Below are calculated values of the electron affinity, ionisation energy and band gap for 10 films that contain phosphorus. The method throughout was revPBE, run in GPAW 26.7.0. These runs used structures relaxed previously with PBE.

| crystal | crystal structure | film | electron affinity (eV) | ionisation energy (eV) | band gap (eV) |
|---|---|---|---|---|---|
| Al4GaAs2P3(100) | Imm2 | 5.9 Å | 4.946 | 5.4 | 0.44 |
| InBP2(11-20) | R3m | 7.4 Å | 4.281 | 4.9 | 0.62 |
| AlIn3P4(010) | Cm | 10.3 Å | 3.954 | 5.2 | 1.23 |
| GaPSe4(100) | I-4 | 9.0 Å | 4.154 | 5.4 | 1.26 |
| AlGaInP3(010) | Cm | 8.0 Å | 3.924 | 5.4 | 1.50 |
| GaP(10-10) | wurtzite | 16.8 Å | 3.595 | 5.1 | 1.53 |
| AlGaSbP(11-20) | P3m1 | 4.1 Å | 3.708 | 5.4 | 1.66 |
| Ga3As2P(100) | Imm2 | 4.0 Å | 3.358 | 5.2 | 1.81 |
| AlInAsP(11-20) | R3m | 4.1 Å | 3.498 | 5.5 | 2.00 |
| AlGa4P5(100) | Imm2 | 3.9 Å | 3.561 | 5.7 | 2.09 |

Of the crystals listed, AlGa4P5(100) has the largest band gap, at 2.09 eV, whilst Al4GaAs2P3(100) has the smallest, at 0.44 eV. Where the band gap is larger, the electron affinity is mostly smaller, though not in every case. Compare AlGa4P5(100) and Ga3As2P(100). Although AlGa4P5(100) has the larger band gap (2.09 eV, with 1.81 eV for Ga3As2P(100)), its electron affinity is larger, at 3.561 eV against 3.358 eV.